For 7 sheets that contain sulfur I have computed the ionisation energy and minimum direct gap with HSE06@PBE, using GPAW. The results are collected in the table below. The atomic positions and cell shapes are those obtained by an earlier relaxation with r2SCAN+rVV10.

```
crystal           form  ionisation energy (eV)  minimum direct gap (eV)
GeSnS3        2 layers                    5.91                      2.4
Ge2Sb2S5  single layer                    5.68                      1.0
SnPS3         2 layers                    6.10                      2.5
GeSnSeS       2 layers                    5.01                      1.6
Sn2SeS    single layer                    4.84                      2.0
WS2           3 layers                    5.41                      2.3
MgSnP2S6  single layer                    6.07                      3.1
```

Of the crystals in the table, SnPS3 has the highest ionisation energy, 6.10 eV, and Sn2SeS the lowest, 4.84 eV. A larger minimum direct gap goes, in most cases, with a higher ionisation energy. A counterexample: Sn2SeS (minimum direct gap 2.0 eV, ionisation energy 4.84 eV) and Ge2Sb2S5 (minimum direct gap 1.0 eV, ionisation energy 5.68 eV). The minimum direct gap of Sn2SeS is larger, yet its ionisation energy is lower.